The table lists the shear modulus, bulk modulus and Poisson's ratio of 8 crystals of space group P-3m1, calculated with PET-OMAD-S in UPET.

| crystal | shear modulus (GPa) | bulk modulus (GPa) | Poisson's ratio |
|---|---|---|---|
| Ti2MoN3 | 122.11 | 285 | 0.31 |
| Ga3NiRu2 | 83.17 | 196 | 0.31 |
| Al3CoRh2 | 94.77 | 188 | 0.28 |
| Ti4AlGaC2 | 100.46 | 133 | 0.20 |
| Sc3NiPt2 | 44.01 | 128 | 0.35 |
| Y3InAg2 | 24.24 | 66 | 0.34 |
| Ge2Pb | 20.16 | 46 | 0.31 |
| Ba3Zn2Cd | 14.26 | 23 | 0.24 |

Of all entries, Ti2MoN3 has the highest shear modulus (122.11 GPa). The lowest belongs to Ba3Zn2Cd (14.26 GPa). As a rule, the shear modulus is higher for the crystals whose bulk modulus is higher. Compare Ga3NiRu2 and Ti4AlGaC2. The bulk modulus is 196 GPa for Ga3NiRu2 and 133 GPa for Ti4AlGaC2, and the shear modulus is 83.17 GPa for Ga3NiRu2 and 100.46 GPa for Ti4AlGaC2. The crystal with the higher bulk modulus thus has the lower shear modulus, against the tendency.